## Films that contain hafnium: mean nearest-neighbour distance, work function and surface energy

The table below lists the mean nearest-neighbour distance, work function and surface energy of 7 films that contain hafnium, all calculated with r2SCAN in the unnamed code.

| crystal | crystal structure | film | mean nearest-neighbour distance (Å) | work function (eV) | surface energy (J/m²) |
|---|---|---|---|---|---|
| Hf2TiN3(100) | P2_1/m | 5.4 Å | 2.01 | 3.89 | 2.7 |
| Hf2Ti2C3N(11-20) | R-3m | 6.3 Å | 2.05 | 3.19 | 3.3 |
| HfTiNbN3(11-20) | P3m1 | 7.7 Å | 2.05 | 3.22 | 2.6 |
| Hf2NbVN4(010) | Cm | 4.7 Å | 2.06 | 3.55 | 2.8 |
| HfN(10-10) | NiAs type | 5.4 Å | 2.17 | 3.98 | 2.1 |
| HfCu2P2(10-11) | P-3m1 | 8.6 Å | 2.33 | 5.34 | 1.8 |
| Hf2Ta3(001) | C2/m | 8.7 Å | 2.75 | 3.39 | 2.2 |

In most cases, a crystal whose work function is larger has a lower surface energy. Compared with Hf2Ta3(001), Hf2TiN3(100) has the larger work function (3.89 eV against 3.39 eV), yet its surface energy of 2.7 J/m² is higher than the 2.2 J/m² of Hf2Ta3(001).

The surface energy ranges from 1.8 J/m² for HfCu2P2(10-11) up to 3.3 J/m² for Hf2Ti2C3N(11-20). Although Hf2Ti2C3N(11-20) and HfTiNbN3(11-20) are almost level in work function (3.19 eV against 3.22 eV), the surface energy of Hf2Ti2C3N(11-20) is 3.3 J/m² and that of HfTiNbN3(11-20) is 2.6 J/m².